Calculated density of states near the Fermi level, formation energy and mean nearest-neighbour distance for crystals that contain tungsten

Below you will find density of states near the Fermi level, formation energy and mean nearest-neighbour distance of 9 crystals that contain tungsten. The numbers come from PBEsol calculations run in VASP.

```
crystal          DOS within 0.2 eV of the Fermi level (states/eV per atom)  formation energy (eV/atom)  mean nearest-neighbour distance (Å)
NbW2Si5Ge (Cm)                                                        0.26                      -0.435                                2.622
HfW3C2N2 (Pmm2)                                                       0.45                      -0.380                                2.136
W2Si3Ge (P4mm)                                                        0.12                      -0.328                                2.597
Nb2VWC4 (Pmm2)                                                        0.67                      -0.166                                2.187
TiWMoSi6 (Fmm2)                                                       0.32                      -0.533                                2.610
HfNb2WN4 (Pmm2)                                                       0.21                      -1.230                                2.170
FeW3 (R-3m)                                                           0.78                       0.149                                2.669
TaV2W (Heusler)                                                       1.24                      -0.023                                2.674
NiW2 (I4/mmm)                                                         1.34                       0.274                                2.642
```

In most cases a higher density of states near the Fermi level goes along with a higher formation energy. The trend breaks for TiWMoSi6 and W2Si3Ge. With 0.32 states/eV per atom against 0.12 states/eV per atom, the density of states near the Fermi level of TiWMoSi6 is higher, while its formation energy of -0.533 eV/atom is lower than the -0.328 eV/atom of W2Si3Ge.